The table below lists change in volume per atom, distance to the site's neighbours and maximum gap near the Fermi level for 11 point defects in crystals that contain phosphorus, calculated with LDA in CP2K 2026.2.

| crystal | crystal structure | defect | change in volume (%) | mean distance to neighbours (Å) | max. gap near the Fermi level (eV) |
|---|---|---|---|---|---|
| Ga3As2P | Pmm2 | S-doped, cell of 24 atoms | 0.59 | 2.44 | 0.5 |
| CdP2 | Pna2_1 | Pb-doped, cell of 24 atoms | 3.43 | 2.53 | 0.6 |
| ZnSnP2 | I-42d | Pb-doped, cell of 40 atoms | 0.42 | 2.55 | 0.9 |
| Al2Ga3As2P3 | R3m | In-doped, cell of 30 atoms | 1.54 | 2.55 | 1.0 |
| Zn2Si2As3P | C2 | In-doped, cell of 48 atoms | 1.32 | 2.54 | 1.1 |
| AlPS4 | P-42c | Sn-doped, cell of 24 atoms | 2.14 | 2.56 | 1.1 |
| ZnGeP2 | I-42d | Cd-doped, cell of 40 atoms | 1.22 | 2.48 | 1.1 |
| ZrPCl | P3m1 | Se-doped, +0.8% biaxial strain in the (0001) plane, cell of 27 atoms | -1.09 | 2.70 | 1.2 |
| Al2GaInP4 | P-42m | Sn-doped, cell of 32 atoms | -0.21 | 2.49 | 1.4 |
| Al4AsP3 | Pm | S-doped, cell of 32 atoms | -0.10 | 2.43 | 1.6 |
| ZnAlPS | R3m | B-doped, cell of 64 atoms | -1.31 | 2.01 | 1.8 |

On the whole, the change in volume per atom falls as the maximum gap near the Fermi level rises: where the maximum gap near the Fermi level is larger, the change in volume per atom is mostly smaller. Compare Sn-doped AlPS4 and S-doped Ga3As2P: maximum gap near the Fermi level 1.1 eV and 0.5 eV, change in volume per atom 2.14 % and 0.59 %. Here the crystal with the larger maximum gap near the Fermi level has the larger change in volume per atom, against the trend.